**Computed values of effective hole mass, refractive index and elastic constant C12 for crystals of space group F-43m**

Calculations with PBEsol in VASP 6.6.1 yield the effective hole mass, refractive index and elastic constant C12 of 11 crystals of space group F-43m, which the table collects.

```
crystal    hole mass (mₑ)  long-wavelength refractive index  C12 (GPa)
MgZnAl4O8            1.07                              1.81     155.66
SiPb6O8              2.10                              2.30      26.28
MgZnAl4S8            0.69                              2.47      73.43
Si7PbC8              0.73                              2.86     128.87
Si5SnN8              0.87                              2.40     199.16
Mg4TiSiO8            2.14                              1.86     115.41
Mg4TiSnO8            0.99                              1.94     119.16
MgZrAlIr             0.62                              4.39     128.58
Si4GePbN8            0.82                              2.60     184.91
MgZrInIr             0.56                              4.49     128.51
Sc4ZnCdO8            0.91                              2.14     125.36
```

The highest refractive index in the table belongs to MgZrInIr, the lowest refractive index to MgZnAl4O8. Crystals with a larger effective hole mass tend to have a lower refractive index, though not without exception. SiPb6O8 and Mg4TiSnO8 depart from this pattern. The effective hole mass is larger for SiPb6O8 (2.10 mₑ) than for Mg4TiSnO8 (0.99 mₑ), yet the refractive index of SiPb6O8, at 2.30, is higher than the 1.94 found for Mg4TiSnO8. Among the crystals, 5 contain oxygen. Their refractive indices average 2.01, those of the others 3.20.